### Table of maximum atomic spin moment and degree of spin polarisation near the Fermi level for crystals that contain vanadium

For 11 crystals that contain vanadium we computed the maximum atomic spin moment and degree of spin polarisation near the Fermi level with optB88-vdW in VASP, and the results are collected in the table. We did not relax the structures with the same method. They had been relaxed with PBE before these calculations.

```
crystal          structure  max. spin moment of an atom (μB)  degree of spin polarisation (%)
VBO3                  R-3c                              1.90                              100
VNiSi         half-Heusler                              0.80                               82
BaSrV2O6             P-6m2                              0.28                               80
TaVSe4                Cmmm                              1.63                               72
VSnH3                 Cmcm                              1.36                               41
TaVGe2                R-3m                              0.84                               32
HfVH3                 Cmcm                              0.51                               25
ZrVH3                 Cmcm                              0.49                               23
HfVAsP                Imm2                              0.57                               20
V3Fe3Sn2             P-6m2                              1.94                               19
VPbO3     cubic perovskite                              0.35                               19
```

We looked for a trend between the maximum atomic spin moment and the degree of spin polarisation near the Fermi level here and found none worth stating. The mean degree of spin polarisation near the Fermi level is 66 % among the 3 crystals that contain oxygen and 39 % among the rest.